**Calculated formation energy and mean nearest-neighbour distance for crystals of space group P3m1**

The table below lists the formation energy and mean nearest-neighbour distance of 11 crystals of space group P3m1, calculated with SevenNet-0 in SevenNet 0.13.0. The mean atomic mass needs no calculation of this kind, since it is fixed by the formula of each crystal.

```
crystal     formation energy (eV/atom)  mean nearest-neighbour distance (Å)  mean atomic mass (u)
Pb2TeSe                         −0.430                                3.035                   155
ZnHgSe2                         −0.438                                2.548                   106
Cd4TeSe3                        −0.585                                2.710                   102
MgAg                            −0.086                                2.911                    66
TaVCN                           −0.608                                2.139                    64
Co2Ni2SiGe                      −0.363                                2.355                    56
B2SbAs                           0.177                                2.138                    55
Cr2SeS                          −0.344                                2.396                    54
AlGaIn2N4                       −0.372                                2.007                    48
Si2GeC                           0.385                                2.047                    35
Si3SnO8                         −2.383                                1.638                    28
```

There is a broad tendency for the mean nearest-neighbour distance to follow the mean atomic mass, so that a higher mean atomic mass mostly comes with a larger mean nearest-neighbour distance. Not every pair follows it, however. For ZnHgSe2 the mean atomic mass is 106 u and for MgAg it is 66 u, so ZnHgSe2 has the higher mean atomic mass, but its mean nearest-neighbour distance of 2.548 Å is smaller than the 2.911 Å found for MgAg. The mean nearest-neighbour distance ranges from 1.638 Å for Si3SnO8 to 3.035 Å for Pb2TeSe.